# Crystals that contain hafnium, calculated formation energy and density

For 9 crystals that contain hafnium, the formation energy and density below were calculated with PBE using CP2K. The formula, not the calculation, gives the mean atomic mass.

| crystal | structure | formation energy (eV/atom) | density (g/cm³) | mean atomic mass (u) |
|---|---|---|---|---|
| HfSiO4 | P-3m1 | -2.903 | 3.3 | 45 |
| HfTiSi4 | F222 | -0.518 | 6.1 | 56 |
| Zr4HfNb2N7 | C2/m | -1.606 | 8.3 | 59 |
| BaCaHf2O6 | Amm2 | -3.385 | 7.4 | 63 |
| ZrHfTi2Si4Ge4 | C2 | -0.464 | 6.5 | 64 |
| HfMoPbO6 | F-43m | -2.242 | 7.5 | 64 |
| HfSnPb2O6 | Amm2 | -1.942 | 9.3 | 81 |
| Hf2SiGeS2 | P-4m2 | -1.156 | 8.4 | 87 |
| HfGa2Co2 | I4/mmm | -0.261 | 9.8 | 87 |

A higher density tends to go with a higher mean atomic mass. Zr4HfNb2N7 is an exception: its density is higher than that of ZrHfTi2Si4Ge4 (8.3 g/cm³ against 6.5 g/cm³), yet its mean atomic mass is lower (59 u against 64 u). Compared with Zr4HfNb2N7, ZrHfTi2Si4Ge4 has heavier atoms yet a lower density. The cause is its larger volume per atom, 16.4 Å³ against 11.8 Å³. The density of Zr4HfNb2N7 (8.3 g/cm³) nearly matches that of Hf2SiGeS2 (8.4 g/cm³), while the mean atomic mass differs clearly, 59 u against 87 u. With PBE, calculated volumes usually come out slightly large and densities correspondingly slightly low.